We calculate the density, mean nearest-neighbour distance and band gap of 9 crystals that contain chlorine. We use LDA and run the calculations in CP2K 2026.2. The table below shows the results. Not every crystal here is known to be makeable. These calculations do not settle that, and some crystals exist only on paper.

```
crystal      structure  density (g/cm³)  mean nearest-neighbour distance (Å)  band gap (eV)
CaClF           P4/nmm            3.257                               2.5102            5.6
MgCl2             R-3m            2.518                               2.5011            4.8
K4BrCl3           Pmmm            2.813                               3.1588            4.5
Cs2YAgCl6        Fm-3m            3.998                               2.7961            3.6
CsRbScTlCl6      F-43m            3.687                               2.7532            3.0
MgCl2         fluorite            2.570                               2.7134            3.0
K2LaAgCl6        Fm-3m            2.994                               2.8386            2.7
SnSbCl            P3m1            5.390                               2.8817            0.0
Ni3P3TeCl3          R3            4.307                               2.2220            0.0
```

Ni3P3TeCl3 shows the smallest mean nearest-neighbour distance, 2.2220 Å. K4BrCl3 shows the largest, 3.1588 Å. In this table the mean nearest-neighbour distance and the band gap show no clear relation.